For 9 films with (010) faces, surface energy and density of states near the Fermi level were computed at the WC level using SIESTA and are summarized in the table.

```
crystal          crystal structure    film  surface energy (J/m²)  DOS within 0.2 eV of the Fermi level (states/eV per atom)
CoNiSi2(010)                Pmn2_1  15.4 Å                    3.0                                                       0.58
FeCo(010)                     Cmme   7.9 Å                    2.9                                                       1.06
ZrMoP2(010)                   Imm2   6.8 Å                    2.2                                                       0.68
NiPtSi2(010)                Pmn2_1  10.8 Å                    2.1                                                       0.34
TiPdSi2(010)                P2_1/m   3.5 Å                    1.6                                                       0.81
HfWO4(010)                    Pmmm  10.3 Å                    1.3                                                       0.66
PdS2(010)                     Pbca   8.4 Å                    0.7                                                       0.44
Cd2Ag3BiO6(010)               C2/m  10.1 Å                    0.6                                                       0.27
Cu2SnTe3(010)                 Imm2  12.9 Å                    0.4                                                       0.10
```

The surface energy ranges from 0.4 J/m² for Cu2SnTe3(010) to 3.0 J/m² for CoNiSi2(010). In most cases the surface energy is higher where the density of states near the Fermi level is higher. Compared with CoNiSi2(010), TiPdSi2(010) has a higher density of states near the Fermi level (0.81 states/eV per atom against 0.58 states/eV per atom), while its surface energy is lower (1.6 J/m² against 3.0 J/m²).